# Computed transverse speed of sound, bulk modulus and Young's modulus for crystals that contain bismuth

Below are the transverse speed of sound, bulk modulus and Young's modulus of 9 crystals that contain bismuth. All values come from calculations with MACE-MPA-0 in MACE.

| crystal | transverse speed of sound (km/s) | bulk modulus (GPa) | Young's modulus (GPa) |
|---|---|---|---|
| AgBi3 (Cu3Au type) | 0.791 | 46.47 | 19 |
| AlGa3Bi3As (Pmm2) | 1.624 | 44.07 | 45 |
| ZnNiBi2 (P-3m1) | 1.666 | 62.14 | 73 |
| Ca8Bi3SbO2 (Amm2) | 2.565 | 43.91 | 77 |
| La4BiSbO4 (P4/mmm) | 2.104 | 70.23 | 79 |
| LiAgBi2O6 (R3) | 1.970 | 86.21 | 80 |
| LaLuBiP (R3m) | 2.079 | 67.35 | 90 |
| Ni2SnBi (P-3m1) | 2.086 | 90.88 | 111 |
| Mg2BiSb3O12 (Cmm2) | 3.584 | 148.43 | 204 |

The highest Young's modulus in the table belongs to Mg2BiSb3O12 (204 GPa), the lowest to AgBi3 (19 GPa). Crystals with a higher bulk modulus mostly have a higher Young's modulus as well. The tendency does not hold for AgBi3 and Ca8Bi3SbO2. Of the two, AgBi3 has the higher bulk modulus (46.47 GPa against 43.91 GPa), while its Young's modulus is lower: 19 GPa against 77 GPa. The 3 crystals that contain antimony have a mean Young's modulus of 120 GPa, the others one of 70 GPa. It remains open from calculations of this kind whether all these crystals can be made, since some exist only on paper.